## Crystals of four elements: volume per atom and effective electron mass

All entries are calculated values: the volume per atom and effective electron mass of 8 crystals of four elements, computed with r2SCAN using the unnamed code.

| crystal | structure | volume per atom (Å³) | electron mass (mₑ) |
|---|---|---|---|
| Li2Al2Te3Se | C2 | 28.30 | 0.4 |
| Ba2TiSnO6 | Pmm2 | 13.55 | 0.4 |
| La2Ag2Si3O10 | I4/mmm | 11.06 | 0.7 |
| YBiSeO2 | Cmcm | 17.99 | 0.6 |
| Cs2InAgBr6 | Fm-3m | 33.88 | 0.2 |
| KNaAl2Te4 | I422 | 31.17 | 0.3 |
| Ba3TiSn2O9 | P-3m1 | 13.64 | 0.5 |
| Sr2ZrHfO6 | I4/m | 13.80 | 0.7 |

Cs2InAgBr6 and La2Ag2Si3O10 mark the two ends of the volume per atom range, at 33.88 Å³ and 11.06 Å³ respectively. Effective electron mass and volume per atom are negatively correlated in this set: crystals whose effective electron mass is larger mostly have a smaller volume per atom. YBiSeO2 and Ba2TiSnO6 run counter to this tendency. With 0.6 mₑ, YBiSeO2 has a larger effective electron mass than Ba2TiSnO6 with 0.4 mₑ, but a larger volume per atom: 17.99 Å³ compared with 13.55 Å³. Among the entries, 5 crystals contain oxygen. Their mean volume per atom is 14.01 Å³, against 31.12 Å³ for the rest of the table.